# Outward shift of the neighbours, maximum shift of a host atom and defect formation energy for a set of gallium vacancies

The following table contains the outward shift of the neighbours, maximum shift of a host atom and defect formation energy of 9 gallium vacancies. All values are calculated, using rev-vdW-DF2 in VASP 6.6.1.

| crystal | crystal structure | defect | mean outward shift of neighbours (Å) | max. shift of a host atom (Å) | defect formation energy (eV) |
|---|---|---|---|---|---|
| Al2GaBN4 | Pm | Ga vacancy, cell of 31 atoms | 0.097 | 0.15 | 6.32 |
| Ga3InS4 | P3m1 | Ga vacancy (site 2 of 3), cell of 31 atoms | −0.011 | 0.69 | 3.26 |
| GaBS2 | P-6m2 | Ga vacancy, cell of 31 atoms | 0.135 | 1.17 | 3.10 |
| GaInS2 | P6_3mc | Ga vacancy, cell of 31 atoms | −0.530 | 1.18 | 2.58 |
| Ga2TeSe | P-6m2 | Ga vacancy (next to 1 Ga and 3 Se), cell of 31 atoms | 0.067 | 0.76 | 2.41 |
| Ga4Se3S | P3m1 | Ga vacancy (site 1 of 8), cell of 47 atoms | −0.659 | 2.23 | 2.31 |
| GaInSe2 | P-3m1 | Ga vacancy, cell of 31 atoms | −0.545 | 1.14 | 2.24 |
| GaIn3Se2S2 | R3m | Ga vacancy, +2.4% biaxial strain in the (0001) plane, cell of 31 atoms | 0.303 | 1.23 | 2.17 |
| Ga8Te2Se3S3 | P1 | Ga vacancy (site 5 of 8), cell of 31 atoms | −0.252 | 1.20 | 2.14 |

The defect formation energy and the maximum shift of a host atom tend to move in opposite directions: where the defect formation energy is higher, the maximum shift of a host atom is mostly smaller. Comparing the Ga vacancy in GaBS2 with the Ga vacancy in Ga2TeSe gives a counterexample. The defect formation energy is higher for the Ga vacancy in GaBS2 (3.10 eV against 2.41 eV), while the maximum shift of a host atom is larger (1.17 Å against 0.76 Å). Likewise, the Ga vacancy in GaInS2 does not follow the tendency when set beside the Ga vacancy in GaInSe2. Its defect formation energy is higher (2.58 eV against 2.24 eV for the Ga vacancy in GaInSe2), and yet its maximum shift of a host atom (1.18 Å) is larger than that of the Ga vacancy in GaInSe2 (1.14 Å). Of the crystals in the table, 5 contain selenium. Their mean defect formation energy is 2.25 eV, while that of the other crystals is 3.81 eV.